### Results for point defects in crystals that contain oxygen: maximum gap near the Fermi level and maximum atomic spin moment

This table contains maximum gap near the Fermi level and maximum atomic spin moment of 15 point defects in crystals that contain oxygen. The values come from PW91 calculations run in VASP. Prior to these calculations, all structures had been relaxed with PBE.

| crystal | crystal structure | defect | max. gap near the Fermi level (eV) | max. spin moment of an atom (μB) |
|---|---|---|---|---|
| TiZnO3 | R-3 | Bi-doped, cell of 40 atoms | 1.6 | 0.131 |
| ZrHfSi2O8 | I-4 | Si vacancy (site 1 of 2), cell of 23 atoms | 3.8 | 0.586 |
| MgHfTa2O8 | C2 | Mg-on-Ta antisite (site 1 of 2), cell of 24 atoms | 3.7 | 0.569 |
| TaNbAl2N4O2 | P1 | 25% C | 1.3 | 0.325 |
| InBO3 | R-3c | Hg-doped, cell of 40 atoms | 1.7 | 0.185 |
| LiSiNO | Pca2_1 | N vacancy, cell of 31 atoms | 2.2 | 0.160 |
| LaYNb2O8 | C2 | Nb vacancy (site 1 of 2), cell of 23 atoms | 2.6 | 0.806 |
| NaLiNb2O6 | R3 | Li interstitial, cell of 41 atoms | 3.6 | 0.384 |
| Si2GeO6 | C2 | Ga-doped, cell of 36 atoms | 4.2 | 0.153 |
| CaSO4 | F-43m | S vacancy, cell of 23 atoms | 2.3 | 1.210 |
| Ta3NbO10 | Amm2 | Ta vacancy (site 1 of 3), cell of 27 atoms | 1.7 | 0.819 |
| SnO2 | P4_2/nmc | F interstitial, cell of 25 atoms | 0.5 | 0.126 |
| Ga2CdO4 | spinel | Cd vacancy, cell of 27 atoms | 1.4 | 0.392 |
| Al4SiO8 | C2/m | 6.25% N | 3.8 | 0.454 |
| Li2TaNbO6 | R3 | Li vacancy (site 2 of 2), cell of 39 atoms | 3.4 | 0.073 |

Ga-doped Si2GeO6 has the largest maximum gap near the Fermi level, at 4.2 eV. The F interstitial in SnO2 has the smallest, at 0.5 eV. In this table, maximum atomic spin moment and maximum gap near the Fermi level appear unrelated. Separating the 4 crystals that contain silicon from the others gives mean maximum gaps near the Fermi level of 3.5 eV and 2.2 eV, respectively.